### Calculated volume per atom, band gap and effective electron mass of crystals of space group Imm2

The table lists the volume per atom, band gap and effective electron mass of 10 crystals of space group Imm2, calculated with r2SCAN in the unnamed plane-wave code.

| crystal | volume per atom (Å³) | band gap (eV) | electron mass (mₑ) |
|---|---|---|---|
| SrHfAl2O6 | 10.3 | 4.614 | 1.150 |
| Mg2CdWO6 | 14.9 | 2.171 | 0.566 |
| KYPdO3 | 13.9 | 1.125 | 0.515 |
| HfSi2SnO8 | 10.1 | 3.721 | 0.359 |
| YSc2In3N6 | 12.6 | 0.996 | 0.322 |
| In2Se2S | 29.0 | 1.201 | 0.171 |
| MgZnCdTe3 | 32.5 | 1.786 | 0.139 |
| Cd5Se4S | 28.1 | 1.088 | 0.104 |
| Cd3TeSeS | 29.6 | 0.957 | 0.103 |
| ZnCd4Se5 | 27.5 | 1.114 | 0.099 |

The volume per atom spans from 10.1 Å³ for HfSi2SnO8 to 32.5 Å³ for MgZnCdTe3. Crystals with a larger volume per atom tend to have a smaller effective electron mass. Compared with ZnCd4Se5, MgZnCdTe3 has a larger volume per atom, 32.5 Å³ against 27.5 Å³, and nevertheless a larger effective electron mass, 0.139 mₑ against 0.099 mₑ. Another counterexample involves Mg2CdWO6 and HfSi2SnO8. Although Mg2CdWO6 has the larger volume per atom of the two (14.9 Å³ against 10.1 Å³), its effective electron mass of 0.566 mₑ is larger than the value of 0.359 mₑ for HfSi2SnO8. A mean volume per atom of 12.3 Å³ is found for the 4 crystals that contain oxygen, against 26.6 Å³ for all others. SrHfAl2O6 and HfSi2SnO8 have nearly the same volume per atom (10.3 Å³ and 10.1 Å³) but clearly different effective electron masses (1.150 mₑ and 0.359 mₑ).